**The elastic constant C11 and density of crystals that contain potassium as calculated**

This table holds calculated elastic constant C11 and density for 6 crystals that contain potassium. I ran the calculations in UPET 0.3.1 at the PET-OMAD-S+D3(BJ) level.

```
crystal  structure  C11 (GPa)  density (g/cm³)
KAuCl4      I4/mcm         23            3.945
CsKPdF6      F-43m         29            4.204
CsKPtF6      F-43m         30            5.108
CsKNiF6      F-43m         32            3.834
K2BaS2       P-3m1         50            3.076
KMgScN2      P-4m2        132            2.505
```

I find that a higher density usually goes with a lower elastic constant C11 here. The tendency does not hold for CsKPtF6 and KAuCl4. The density of CsKPtF6 is higher (5.108 g/cm³ against 3.945 g/cm³), but its elastic constant C11 (30 GPa) is higher than that of KAuCl4 (23 GPa). Whether all of these crystals can actually be made is not settled by calculations like these, and some exist only on paper.